# Computed distance to the site's neighbours and change in volume per atom of point defects in crystals that contain palladium

Here are distance to the site's neighbours and change in volume per atom for 13 point defects in crystals that contain palladium. The calculations used PET-MAD-S 1.6 and were carried out in UPET 0.3.1.

```
crystal,crystal structure,defect,mean distance to neighbours (Å),change in volume (%)
PdS,P4_2/m,6.25% Au,2.368,0.54
SrPd2Ge2,I4/mmm,"As-doped, cell of 25 atoms",2.591,-0.03
CuPd,CsCl type,"Ag-doped, cell of 32 atoms",2.609,0.39
PdIrGe,P-62m,"As-doped, cell of 27 atoms",2.656,0.14
Al2AgPd,Heusler,12.5% Si,2.696,-0.11
PdSe2,Pa-3,"Bi-doped, cell of 24 atoms",2.710,1.47
PdTe2,CdI2 type,"16.7% Mo, −1% biaxial strain in the (0001) plane",2.739,4.47
In2Cu3Pd3,Pmm2,8.33% Au,2.765,1.30
In7Pd3,Im-3m,"Cd-doped, cell of 40 atoms",2.821,-0.15
PdPtTeS,Pmm2,12.5% Bi,2.823,2.76
Sr2InPd2,C2/c,"Hg-doped, cell of 30 atoms",2.853,-0.43
PdPtSiGe,Pmn2_1,25% Bi,2.895,7.05
CaPd2,cubic Laves,25% Na,3.197,-1.81
```

The change in volume per atom ranges from -1.81 % for CaPd2 with 25% Na to 7.05 % for PdPtSiGe with 25% Bi. No clear trend links distance to the site's neighbours and change in volume per atom in these data.